For 20 crystals of space group R32, the mean nearest-neighbour distance and formation energy were calculated with PBEsol in the unnamed plane-wave code. The values are collected in the following table. The mean atomic mass in the table is not a calculated result but follows directly from the chemical formula.

| crystal | mean nearest-neighbour distance (Å) | formation energy (eV/atom) | mean atomic mass (u) |
|---|---|---|---|
| Au5Sn | 2.90 | -0.06 | 183.93 |
| In5Au6Bi | 2.78 | -0.20 | 163.74 |
| GaInTe3 | 2.83 | -0.15 | 113.47 |
| Ag5Sn | 2.90 | -0.04 | 109.68 |
| Ge5Sn | 2.93 | 0.25 | 80.31 |
| Nb3Al2Mo3 | 2.59 | -0.23 | 77.57 |
| Cu5Sn | 2.59 | 0.01 | 72.74 |
| Nb3V3As2 | 2.51 | -0.42 | 72.67 |
| YTlO3 | 2.22 | -2.13 | 68.26 |
| CrWMoN3 | 2.11 | -0.52 | 62.30 |
| Ba6Pd5O15 | 2.14 | -1.63 | 61.39 |
| LaFe2BiO6 | 2.03 | -1.85 | 55.56 |
| LaYO3 | 2.29 | -3.49 | 55.16 |
| LaLuGa2O6 | 2.03 | -2.71 | 54.93 |
| Ba6Ni5O15 | 2.02 | -1.84 | 52.21 |
| SrHfFe2O6 | 1.98 | -2.16 | 47.38 |
| Mg2CdCu3O6 | 2.02 | -1.27 | 37.30 |
| GaFeO3 | 1.94 | -1.49 | 34.71 |
| YAlO3 | 2.01 | -3.18 | 32.78 |
| CaSc2NbO6 | 1.99 | -2.98 | 31.89 |

Crystals with a higher mean atomic mass tend to have a higher formation energy as well. YTlO3 and Mg2CdCu3O6 run against this tendency. YTlO3 has the higher mean atomic mass of the two (68.26 u and 37.30 u), while its formation energy is lower (-2.13 eV/atom and -1.27 eV/atom). Of the crystals in the table, 11 contain oxygen. Their mean formation energy is -2.25 eV/atom, against -0.15 eV/atom for the others. When one element is exchanged for the next member further down its group, as in Cu5Sn 0.01 eV/atom, Ag5Sn -0.04 eV/atom, Au5Sn -0.06 eV/atom, the formation energy drops each time. Among these crystals, Ge5Sn has the highest formation energy, at 0.25 eV/atom, and LaYO3 the lowest, at -3.49 eV/atom. Calculations such as these cannot establish that every crystal here can be made, and some of the crystals exist only on paper.